Below are the electron affinity, band gap and ionisation energy of 7 films with (11-20) faces. All values were calculated at the revPBE level with Quantum ESPRESSO. Structural relaxation was carried out separately, with PBE, prior to these calculations.

```
crystal,crystal structure,film,electron affinity (eV),band gap (eV),ionisation energy (eV)
BiSb(11-20),R3m,11.2 Å,4.2,0.167,4.33
NaBiS2(11-20),R-3m,6.1 Å,3.8,0.616,4.45
AlBSbAs(11-20),R3m,3.9 Å,3.9,1.305,5.20
Al2PN(11-20),R3m,7.0 Å,3.8,1.432,5.22
CsGeBr3(11-20),R3m,16.0 Å,3.4,2.106,5.48
AlBN2(11-20),R3m,8.6 Å,2.4,2.516,4.92
Y2O3(11-20),P-3m1,11.0 Å,1.4,2.726,4.16
```

The band gap ranges from 0.167 eV for BiSb(11-20) to 2.726 eV for Y2O3(11-20). The electron affinity and the band gap broadly move in opposite directions. Crystals with a larger electron affinity mostly have a smaller band gap. This does not hold for AlBSbAs(11-20) and NaBiS2(11-20). Although the electron affinity of AlBSbAs(11-20) is larger (3.9 eV compared with 3.8 eV), its band gap is larger (1.305 eV compared with 0.616 eV).